This table holds calculated electron affinity, band gap and ionisation energy for 14 films with (11-20) faces. The method is HSE06@PBE, the program GPAW 26.7.0. The structures were relaxed beforehand with PBE.

```
crystal              crystal structure                    film  electron affinity (eV)  band gap (eV)  ionisation energy (eV)
Li2HfF6(11-20)                   P-31m                   7.5 Å                    2.64          6.782                    9.43
Al2O3(11-20)                       R3m                   6.1 Å                    2.39          5.650                    8.04
ZnCdSeS(11-20)                    P3m1                   4.1 Å                    3.40          3.435                    6.83
GaAlN2(11-20)                     P3m1                   6.3 Å                    3.32          3.410                    6.73
Zn2SeS(11-20)                      R3m                   7.9 Å                    3.51          3.119                    6.63
Cd2SeS(11-20)                        –  8 Å, Se at the surface                    4.03          2.576                    6.60
ZnSiN2(11-20)                      R3m                   9.3 Å                    3.92          2.478                    6.40
Al5Ga3In2N10(11-20)                  –  8 Å, In at the surface                    3.69          2.327                    6.02
CdPbTeS(11-20)                     R3m                   4.3 Å                    2.89          2.855                    5.74
LiGaAsI(11-20)                     R3m                  10.4 Å                    3.78          1.701                    5.48
Si3Sn(11-20)                       R3m         4.1 Å, H-capped                    2.78          2.693                    5.47
Al2CO(11-20)                     P-6m2                   5.2 Å                    2.77          2.628                    5.40
GeSnTeS(11-20)                     R3m                   4.2 Å                    3.57          1.655                    5.22
Ge2SnTe2Se(11-20)                 P3m1                   4.2 Å                    3.79          1.248                    5.04
```

The electron affinity is largest for Cd2SeS(11-20) and smallest for Al2O3(11-20), at 4.03 eV and 2.39 eV. The electron affinity mostly falls as the band gap rises: a larger band gap tends to mean a smaller electron affinity. Against this tendency, ZnCdSeS(11-20) has a larger band gap than Al2CO(11-20) (3.435 eV against 2.628 eV) and yet a larger electron affinity (3.40 eV against 2.77 eV). The tendency also fails for Cd2SeS(11-20) and GeSnTeS(11-20): with 2.576 eV against 1.655 eV, Cd2SeS(11-20) has a larger band gap, while its electron affinity of 4.03 eV is larger than GeSnTeS(11-20)'s 3.57 eV. Averaged over the 4 crystals that contain selenium, the electron affinity is 3.68 eV, against 3.17 eV for the others.